# Table of computed longitudinal speed of sound and Debye temperature for crystals that contain rubidium

For 17 crystals that contain rubidium, the table reports the longitudinal speed of sound and Debye temperature. All entries come from PET-OMat-S calculations that we run in UPET 0.3.1.

```
crystal              structure  longitudinal speed of sound (km/s)  elastic Debye temperature (K)
Rb2WBr6                  Fm-3m                                1.83                          100.8
CsRbSnCl6                F-43m                                2.22                          127.7
Cs2Rb2Au7Sn2               R3m                                2.39                          119.5
Rb4MoSe2S2                Cmm2                                2.41                          134.8
Rb4MoSe3S                  R3m                                2.42                          135.2
Rb4MoSe4                 P-43m                                2.49                          135.6
RbSnBr3       cubic perovskite                                2.89                          145.7
Rb2Li2SeS               P2_1/m                                3.60                          238.7
Rb2Li2SeS                 Pmm2                                3.61                          239.3
Rb2KAlF6                 Fm-3m                                4.32                          303.3
RbOs2S6                  Fd-3m                                4.45                          279.2
CsRbLa2Si8                  C2                                4.50                          269.7
RbKCu2F6                 Fm-3m                                5.08                          372.6
RbKCo2F6                 Fm-3m                                5.22                          387.8
RbNbN2                    R-3m                                6.21                          490.8
RbRu2O6                  Fd-3m                                6.64                          527.8
RbLaV2O6                 Fm-3m                                6.82                          526.4
```

- Of all entries, RbRu2O6 shows the highest Debye temperature, at 527.8 K, while Rb2WBr6 shows the lowest Debye temperature, at 100.8 K.
- A higher Debye temperature mostly goes with a higher longitudinal speed of sound in this set.
- Rb2KAlF6 and CsRbLa2Si8 illustrate a departure: the Debye temperature is 303.3 K for Rb2KAlF6 and 269.7 K for CsRbLa2Si8, but the longitudinal speed of sound of Rb2KAlF6 (4.32 km/s) is lower than that of CsRbLa2Si8 (4.50 km/s).
- Averaged over the 3 crystals that contain tin, the Debye temperature is 131.0 K. The other crystals give a mean of 295.9 K.